# Computed bulk modulus, shear modulus and density of some crystals of three elements

The table collects calculated bulk modulus, shear modulus and density for 13 crystals of three elements. The method was MACE-MPA-0, and the program MACE 0.3.16.

| crystal | bulk modulus (GPa) | shear modulus (GPa) | density (g/cm³) |
|---|---|---|---|
| ZrNb5C6 (C2/m) | 319.9 | 178.29 | 7.4 |
| Mn3CoB2 (Fmm2) | 223.3 | 163.68 | 7.9 |
| AlPtW6 (Pm-3) | 325.5 | 121.77 | 17.6 |
| InPO4 (Cmmm) | 192.8 | 102.43 | 5.6 |
| HfMnSi (Cmcm) | 143.7 | 86.43 | 9.6 |
| Ga4Co3Ir (Im-3m) | 187.8 | 63.30 | 10.6 |
| AlCoGe (Imma) | 126.5 | 37.40 | 5.9 |
| Al4NiCu3 (Im-3m) | 137.7 | 35.06 | 5.8 |
| Al2B3As5 (R3m) | 75.4 | 34.60 | 4.3 |
| Zn4GeS6 (Cc) | 46.5 | 27.55 | 3.8 |
| BeHgS2 (R3m) | 61.8 | 24.32 | 5.6 |
| Mn5CdSe6 (C2/m) | 58.6 | 20.74 | 5.7 |
| KLaSb (Imm2) | 32.5 | 15.64 | 4.7 |

There is a tendency for density and bulk modulus to go together: a higher density generally comes with a higher bulk modulus. Compare AlCoGe with InPO4. The density of AlCoGe is 5.9 g/cm³, that of InPO4 5.6 g/cm³, and yet the bulk modulus of AlCoGe (126.5 GPa) is lower than that of InPO4 (192.8 GPa). A similar departure is seen with Ga4Co3Ir and ZrNb5C6. The density of Ga4Co3Ir is higher than that of ZrNb5C6, 10.6 g/cm³ against 7.4 g/cm³, but its bulk modulus, 187.8 GPa, is lower than that of ZrNb5C6, which is 319.9 GPa. The highest density in the table belongs to AlPtW6, at 17.6 g/cm³, and the lowest to Zn4GeS6, at 3.8 g/cm³.